Ionisation energy, minimum direct gap and electron affinity in a set of films that contain aluminium

All of the numbers in the following table come from calculations with rSCAN, run in VASP. They give the ionisation energy, minimum direct gap and electron affinity of 19 films that contain aluminium. The geometry of each crystal was taken from a previous relaxation, which used PBEsol as its method.

```
crystal            crystal structure                     film  ionisation energy (eV)  minimum direct gap (eV)  electron affinity (eV)
Al2O3(0001)                     R-3c                   13.0 Å                     7.0                      5.6                     1.3
Al5B2N7(110)                       –   11 Å, B at the surface                     6.8                      1.9                     5.1
Al5Ga2N7(110)                      –  11 Å, Ga at the surface                     6.3                      3.0                     3.4
LiAlO2(11-20)                   R-3m                    8.4 Å                     6.2                      4.1                     2.1
Al5GaN6(10-10)                     –   9 Å, Al at the surface                     6.1                      3.3                     2.8
AlAgSe2(110)                   I-42d                   10.4 Å                     6.1                      2.1                     4.0
AlN(10-10)                  wurtzite                    5.4 Å                     6.0                      3.1                     3.0
Al5As2P3(100)                   Imm2                    7.9 Å                     5.9                      1.6                     4.3
AlInP2(11-20)                    R3m                    8.0 Å                     5.8                      2.0                     4.1
Al2AsP(11-20)                    R3m                   11.8 Å                     5.8                      1.8                     4.5
Al4GaAs5(010)                   Imm2                   10.1 Å                     5.5                      1.7                     4.5
Al3SbAs2(100)                   Imm2                    8.3 Å                     5.5                      1.5                     4.2
Al2PN(11-20)                     R3m                    5.2 Å                     5.5                      1.1                     4.4
Al2SbP(11-20)                    R3m                   10.3 Å                     5.2                      1.0                     4.6
AlGaSbAs(11-20)                  R3m                    6.3 Å                     5.2                      0.4                     4.9
GaAlSb2(11-20)                   R3m                   13.0 Å                     4.9                      1.1                     4.1
GaAlN2(110)                   P4/mmm                    8.3 Å                     4.5                      2.2                     3.1
Sc2Al3GaN6(10-10)                  –   9 Å, Sc at the surface                     4.0                      2.4                     1.6
ScAlN2(11-20)                   R-3m                    9.1 Å                     4.0                      1.6                     2.7
```

The minimum direct gap and the electron affinity generally move in opposite directions here: where the minimum direct gap is larger, the electron affinity is usually smaller. An exception can be found in Al5B2N7(110) and GaAlSb2(11-20). With 1.9 eV, Al5B2N7(110) has a larger minimum direct gap than GaAlSb2(11-20) with 1.1 eV, yet its electron affinity (5.1 eV) is larger than the electron affinity of GaAlSb2(11-20) (4.1 eV). Reading down the column, we find that the electron affinity is largest for Al5B2N7(110), at 5.1 eV, and smallest for Al2O3(0001), at 1.3 eV. The mean electron affinity is 4.5 eV for the 5 crystals that contain arsenic and 3.3 eV for the crystals that remain.